Below are 10 films with (100) faces that contain copper with their density of states near the Fermi level and surface energy. The values were calculated with PBEsol, using Quantum ESPRESSO.

| crystal | crystal structure | film | DOS within 0.2 eV of the Fermi level (states/eV per atom) | surface energy (J/m²) |
|---|---|---|---|---|
| CoNiCuRu(100) | I-4m2 | 7.1 Å | 1.60 | 2.7 |
| Zr4CuAg(100) | C2/m | 17.1 Å | 1.07 | 2.3 |
| Hf2Cu(100) | I4/mmm | 4.7 Å | 1.49 | 2.2 |
| Cu2Pt(100) | I4/mmm | 6.9 Å | 0.49 | 2.1 |
| ZrCuSiP(100) | P4/nmm | 5.3 Å | 0.64 | 2.1 |
| CoCuSi2(100) | Pmn2_1 | 10.2 Å | 0.45 | 2.0 |
| ZrCuSiAs(100) | P4/nmm | 9.1 Å | 0.40 | 1.8 |
| Al2CoCu(100) | Pmn2_1 | 8.2 Å | 0.38 | 1.6 |
| Al5Cu(100) | Cmmm | 3.9 Å | 0.58 | 1.2 |
| CuSe2(100) | Pnnm | 10.0 Å | 0.56 | 0.5 |

The density of states near the Fermi level is highest for CoNiCuRu(100) (1.60 states/eV per atom) and lowest for Al2CoCu(100) (0.38 states/eV per atom). In most cases, the crystal with the higher density of states near the Fermi level also has the higher surface energy. An exception is Al5Cu(100): its density of states near the Fermi level is higher than that of CoCuSi2(100) (0.58 states/eV per atom against 0.45 states/eV per atom), yet its surface energy is lower (1.2 J/m² against 2.0 J/m²).